This exercise uses calculated data for 16 crystals of four elements. The table gives elastic constant C12 and volume per atom, obtained with MACE-MPA-0 in MACE 0.3.16. Note on the mass column: it comes from the formula alone, not from the calculations.

| crystal | C12 (GPa) | volume per atom (Å³) | mean atomic mass (u) |
|---|---|---|---|
| YScV2O6 (P-3m1) | 147 | 12.4 | 33 |
| GaIn2BiO6 (R3) | 127 | 13.0 | 60 |
| Ba2LaTi3O8 (P4/mmm) | 126 | 13.7 | 49 |
| Pb2SbPO6 (Fm-3m) | 115 | 13.1 | 66 |
| BaNb2PbO6 (Fm-3m) | 113 | 14.2 | 63 |
| GaInAgPt (F-43m) | 102 | 18.3 | 122 |
| LiMg6InO8 (P4/mmm) | 101 | 10.1 | 25 |
| Sr2FeBiO6 (Fm-3m) | 98 | 13.9 | 54 |
| MnAgPtPb (F-43m) | 93 | 18.6 | 141 |
| Mg3Si2GeN6 (P31m) | 80 | 11.5 | 24 |
| AlGa2SbN2 (P3m1) | 76 | 16.6 | 53 |
| HfAu2PbO4 (P-3m1) | 75 | 16.1 | 105 |
| HfTiNb2Si4 (R3m) | 62 | 17.1 | 66 |
| MgHg3S2O2 (P3m1) | 36 | 20.8 | 90 |
| CaLa2CdAg4 (P4/mmm) | 35 | 25.7 | 108 |
| Li4GaIn2As (R-3m) | 31 | 17.9 | 50 |

There is a general trend between the volume per atom and the elastic constant C12. It is not strict, but a larger volume per atom mostly means a lower elastic constant C12. An exception to the trend: BaNb2PbO6 has a larger volume per atom than Mg3Si2GeN6 (14.2 Å³ against 11.5 Å³), but a higher elastic constant C12 (113 GPa against 80 GPa).